The table that follows reports the bulk modulus, Poisson's ratio and lattice parameter a of 16 crystals with the half-Heusler structure, each calculated with MACE-MPA-0 in MACE 0.3.16.

| crystal | bulk modulus (GPa) | Poisson's ratio | a (Å) |
|---|---|---|---|
| GdAuSn | 86.84 | 0.32 | 6.7873 |
| CePdSn | 76.51 | 0.32 | 6.7710 |
| YAlAu | 64.07 | 0.35 | 6.6493 |
| LiTbBi | 35.36 | 0.24 | 6.6491 |
| LuPtBi | 105.21 | 0.36 | 6.6413 |
| TiRuTe | 173.09 | 0.37 | 6.1649 |
| ZnGaAu | 70.79 | 0.45 | 6.1383 |
| ZnAlAu | 86.57 | 0.41 | 6.0779 |
| PdMoSi | 181.18 | 0.38 | 5.8175 |
| HfNiSi | 162.55 | 0.30 | 5.7665 |
| ZrCoP | 191.93 | 0.36 | 5.6904 |
| NbNiSi | 176.41 | 0.32 | 5.6549 |
| ZnAlCo | 109.28 | 0.40 | 5.6505 |
| NiPtSi | 173.38 | 0.37 | 5.5331 |
| VNiSi | 167.55 | 0.34 | 5.4806 |
| VCoSi | 193.08 | 0.33 | 5.4710 |

The bulk modulus and the lattice parameter a largely run against each other, so a higher bulk modulus mostly comes with a smaller lattice parameter a. An exception is PdMoSi: its bulk modulus is higher than that of ZnAlCo (181.18 GPa against 109.28 GPa), yet its lattice parameter a is larger (5.8175 Å against 5.6505 Å). The values of the lattice parameter a span from 5.4710 Å, found for VCoSi, to 6.7873 Å, found for GdAuSn.